Calculations with LDA, run in CP2K, gave the density of states near the Fermi level and formation energy of 9 crystals that contain cobalt, which are listed in the table.

```
crystal      structure  DOS within 0.2 eV of the Fermi level (states/eV per atom)  formation energy (eV/atom)
Co2NiSi6         P-3m1                                                        0.2                      −0.502
CdCoSb2S2           Pm                                                        0.3                      −0.276
TiCoNiSi6         I4mm                                                        0.3                      −0.421
CoNiO2            R-3m                                                        0.5                      −1.116
Co2AsP           P-6m2                                                        0.6                      −0.438
Mg2Co3Ni3C2      P-4m2                                                        0.6                      −0.076
CoAs         NiAs type                                                        0.6                      −0.312
Mg2Co3Ni3C2       P4mm                                                        0.7                      −0.083
CoSi          P6_3/mmc                                                        0.8                       0.098
```

The density of states near the Fermi level ranged from 0.2 states/eV per atom for Co2NiSi6 to 0.8 states/eV per atom for CoSi, so these two crystals had the lowest and the highest density of states near the Fermi level in the set. Crystals with a higher density of states near the Fermi level mostly had a higher formation energy as well. Comparing Co2AsP with CdCoSb2S2 went against the tendency: the density of states near the Fermi level of Co2AsP was higher (0.6 states/eV per atom against 0.3 states/eV per atom), yet its formation energy was lower (−0.438 eV/atom against −0.276 eV/atom).